Crystals with the antifluorite structure: Fermi velocity, mean nearest-neighbour distance and bulk modulus

The table lists the Fermi velocity, mean nearest-neighbour distance and bulk modulus of 13 crystals with the antifluorite structure, all calculated with PBEsol in the unnamed plane-wave code.

| crystal | mean Fermi velocity (×10⁵ m/s) | mean nearest-neighbour distance (Å) | bulk modulus (GPa) |
|---|---|---|---|
| In2Cd | 13.1 | 2.95 | 42.7 |
| Cd2Si | 9.4 | 2.75 | 63.2 |
| In2Au | 11.4 | 2.83 | 70.9 |
| Zn2Si | 10.1 | 2.52 | 83.0 |
| Ga2Au | 11.2 | 2.64 | 86.7 |
| In2Pd | 11.7 | 2.75 | 91.1 |
| In2Rh | 8.5 | 2.72 | 108.4 |
| In2Ir | 8.2 | 2.74 | 121.2 |
| Pd2Si | 5.6 | 2.45 | 182.0 |
| Ni2Si | 4.4 | 2.27 | 186.5 |
| Ir2Sb | 9.9 | 2.60 | 220.1 |
| Pt2Si | 5.1 | 2.46 | 232.9 |
| Co2P | 5.0 | 2.21 | 248.0 |

The mean nearest-neighbour distance and the Fermi velocity tend to move together. Where the mean nearest-neighbour distance is larger, the Fermi velocity is mostly higher too. An exception appears between In2Ir (mean nearest-neighbour distance 2.74 Å, Fermi velocity 8.2 ×10⁵ m/s) and Zn2Si (mean nearest-neighbour distance 2.52 Å, Fermi velocity 10.1 ×10⁵ m/s). The mean nearest-neighbour distance is larger for In2Ir, but its Fermi velocity is lower. Cd2Si and Ga2Au do not follow the tendency either. Cd2Si reaches the larger mean nearest-neighbour distance of the two (2.75 Å against 2.64 Å), yet its Fermi velocity (9.4 ×10⁵ m/s) is lower than that of Ga2Au (11.2 ×10⁵ m/s). The mean nearest-neighbour distance increases throughout the series Ni2Si 2.27 Å, Pd2Si 2.45 Å, Pt2Si 2.46 Å, in which only one element changes down a group.